Calculated effective electron mass, density and volume per atom of crystals that contain zirconium

For 9 crystals that contain zirconium, the effective electron mass, density and volume per atom below were calculated with PW91 using SIESTA 5.4.2. Mean atomic mass is derived from composition and is not a calculated result. Not all of these crystals need be makeable. Calculations of this kind do not decide that, and some exist only on paper.

```
crystal,structure,mean atomic mass (u),electron mass (mₑ),density (g/cm³),volume per atom (Å³)
ZrSi2O6,C222,27.04,0.68,2.565,17.50
BaZr2SnO6,Pmm2,53.45,0.74,5.901,15.04
Sr3ZrHf2O9,Cmmm,57.00,0.49,6.587,14.37
Sr3ZrSn2O9,Cmmm,49.03,0.29,5.701,14.28
Sr2ZrHfO6,I4/m,54.09,0.65,6.365,14.11
ZrZnO3,C2/m,40.92,0.45,4.968,13.68
Sr2ZrTiO6,P4/mcc,41.03,0.78,5.152,13.23
ZrHfO4,P-4m2,55.62,0.87,8.061,11.46
SrZrAl2O6,P4/mmm,32.88,0.62,5.298,10.31
```

The largest volume per atom belongs to ZrSi2O6 (17.50 Å³), the smallest volume per atom to SrZrAl2O6 (10.31 Å³). The volume per atom and the effective electron mass show no clear relation in this table.